Table of band gaps for crystals that contain iodine

We calculate the band gaps of 11 crystals that contain iodine. We use PBEsol and run the calculations in the unnamed plane-wave code. The table below shows the results. We list the mean atomic mass for comparison. It comes from the formula, not from the calculations.

```
crystal    structure  mean atomic mass (u)  band gap (eV)
AuI         P4_2/ncm                161.94            1.2
CsI      zinc blende                129.91            3.8
CsI               Pm                129.91            3.8
LaI3            Cmcm                129.90            1.8
CsSnI3        P4/mbm                126.46            0.3
CsSrI3          Cmcm                120.25            3.7
KI       zinc blende                 83.00            4.0
NaI        CsCl type                 74.95            2.3
SrHI          P4/nmm                 71.84            3.0
KIO3             R3m                 42.80            2.1
NH4I          P4/nmm                 24.16            3.8
```

In this table the mean atomic mass and the band gap show no clear relation. The band gap of KI is 4.0 eV. This is the largest value here. The smallest value belongs to CsSnI3, at 0.3 eV. Compare CsI (zinc blende) with LaI3. The mean atomic mass is almost equal (129.91 u and 129.90 u). The band gap is not (3.8 eV and 1.8 eV).